### Calculated formation energy and band gap for crystals that contain lead

For 11 crystals that contain lead, r2SCAN calculations in the unnamed code yield the formation energy and band gap shown in the table. The calculations do not produce the mean atomic mass. The formula determines it.

| crystal | formation energy (eV/atom) | band gap (eV) | mean atomic mass (u) |
|---|---|---|---|
| Ge2SnPb (Pm) | 0.1669 | 0.000 | 117.79 |
| Sn2Pb2Se3S (I4/mmm) | −0.5383 | 0.000 | 115.10 |
| TiRuPb2O6 (I4/m) | −1.8352 | 0.000 | 65.93 |
| InPt5Pb (P4/mmm) | −0.2750 | 0.000 | 185.35 |
| Nb6PbSe16 (Amm2) | −0.5717 | 0.000 | 88.18 |
| SnPb2Se3 (P-3m1) | −0.5889 | 0.279 | 128.34 |
| SiSn2PbO8 (Cmmm) | −1.8061 | 0.884 | 50.06 |
| ZrAl2PbO6 (P4/mmm) | −2.7577 | 2.112 | 44.84 |
| CaTi2PbO6 (P4/mmm) | −2.9538 | 2.329 | 43.90 |
| SrPb2Cl6 (I4/mmm) | −1.6964 | 2.807 | 79.41 |
| Ba4Zr5PbO15 (Cmmm) | −3.4111 | 3.827 | 58.10 |

The band gap and the formation energy mostly move in opposite directions across the table. One exception is SnPb2Se3 compared with TiRuPb2O6. Its band gap is larger (0.279 eV against 0.000 eV), while its formation energy is higher (−0.5889 eV/atom against −1.8352 eV/atom). SrPb2Cl6 also breaks the pattern. It has the larger band gap (2.807 eV against 2.112 eV for ZrAl2PbO6), yet its formation energy is higher (−1.6964 eV/atom against −2.7577 eV/atom). The mean band gap is 0.093 eV over the 3 crystals that contain selenium and 1.495 eV over the others.